**Minimum direct gaps for a set of crystals of space group P3m1**

Using LDA as implemented in Quantum ESPRESSO 7.5, the minimum direct gaps of 11 crystals of space group P3m1 were calculated. The results are shown below. The calculations start from structures that had been relaxed beforehand with PBEsol. Unlike the other columns, the mean atomic mass comes from the formula alone and not from the calculations.

| crystal | minimum direct gap (eV) | mean atomic mass (u) |
|---|---|---|
| Al2BN3 | 4.0 | 17.80 |
| GaAlN2 | 2.9 | 31.18 |
| ScGaN2 | 2.3 | 35.67 |
| ScInO3 | 2.2 | 41.55 |
| Al2BP3 | 1.2 | 26.28 |
| Al2InB3N6 | 0.7 | 23.77 |
| SiGe2 | 0.5 | 57.78 |
| Al2BAs3 | 0.4 | 48.26 |
| LiSbSe2 | 0.4 | 71.66 |
| TaInN2 | 0.4 | 80.95 |
| Ga2InN3 | 0.3 | 49.38 |

The minimum direct gap is largest for Al2BN3 and smallest for Ga2InN3, with values of 4.0 eV and 0.3 eV. The mean atomic mass and the minimum direct gap tend to move in opposite directions: a higher mean atomic mass usually comes with a smaller minimum direct gap.

Not every pair follows the pattern. For ScGaN2 and Al2InB3N6, the mean atomic masses are 35.67 u and 23.77 u, so ScGaN2 has the higher mean atomic mass, yet the minimum direct gaps are 2.3 eV and 0.7 eV, and the minimum direct gap of ScGaN2 is the larger one. The tendency is broken again by SiGe2 and Al2BAs3. With 57.78 u, the mean atomic mass of SiGe2 is higher than the 48.26 u of Al2BAs3, whereas its minimum direct gap is larger, at 0.5 eV compared with 0.4 eV.